Calculated values (PBE0, VASP 6.6.1) of the band gaps for 8 crystals of three elements follow. Relaxation of the structures was done first, with PBEsol. Unlike the other columns, the mean atomic mass needs no calculation beyond the formula.

```
crystal   structure  mean atomic mass (u)  band gap (eV)
Na5BrCl4       R-3m                 33.67          6.261
CdHgS2         P3m1                 94.28          1.926
MgMnTe2        P3m1                 83.61          3.099
ZrTiO4        I-4m2                 33.85          4.434
Sr2TiO4      I4/mmm                 41.01          4.243
CaTiO3          R-3                 27.19          6.120
In2AsP          R3m                 83.88          1.491
Si2GeO6          C2                 24.98          7.251
```

The tendency is clear but not strict: a higher mean atomic mass usually means a smaller band gap. Na5BrCl4 goes against this: its mean atomic mass is higher than that of CaTiO3 (33.67 u against 27.19 u), yet its band gap is larger (6.261 eV against 6.120 eV). The largest band gap in the table belongs to Si2GeO6 (7.251 eV), the smallest to In2AsP (1.491 eV).